Crystals of space group P3m1 that contain tellurium: elastic constant C11, lattice parameter a, Poisson's ratio and longitudinal speed of sound

This table gives 10 crystals of space group P3m1 that contain tellurium with their elastic constant C11, lattice parameter a, Poisson's ratio and longitudinal speed of sound, calculated in VASP with PBEsol.

| crystal | C11 (GPa) | a (Å) | Poisson's ratio | longitudinal speed of sound (km/s) |
|---|---|---|---|---|
| Cd5HgTe6 | 61 | 4.589 | 0.35 | 3.11 |
| MgHg2Te3 | 62 | 4.603 | 0.36 | 2.94 |
| MgCd2Te3 | 62 | 4.584 | 0.35 | 3.34 |
| Mg2Cd2TeSe3 | 66 | 4.343 | 0.36 | 3.75 |
| MgZn2Te3 | 74 | 4.364 | 0.32 | 3.71 |
| Zn2HgTe2S | 75 | 4.226 | 0.34 | 3.45 |
| Zn2CdTe3 | 76 | 4.382 | 0.32 | 3.54 |
| Zn3CdTe3Se | 77 | 4.276 | 0.32 | 3.66 |
| Zn3CdTeS3 | 97 | 3.991 | 0.32 | 4.47 |
| Zn4TeS3 | 111 | 3.911 | 0.31 | 4.78 |

On the whole, lattice parameter a runs against elastic constant C11: the higher the elastic constant C11, the smaller the lattice parameter a, with exceptions. One exception: the elastic constant C11 of Zn2CdTe3 is higher than that of Mg2Cd2TeSe3, 76 GPa against 66 GPa, yet its lattice parameter a, 4.382 Å, is larger than 4.343 Å. Elastic constant C11 spans from 61 GPa for Cd5HgTe6 to 111 GPa for Zn4TeS3. The 3 crystals that contain sulfur have a mean elastic constant C11 of 94 GPa, the rest 68 GPa.

Some of these crystals exist only on paper, and calculations of this kind do not show which ones can be made.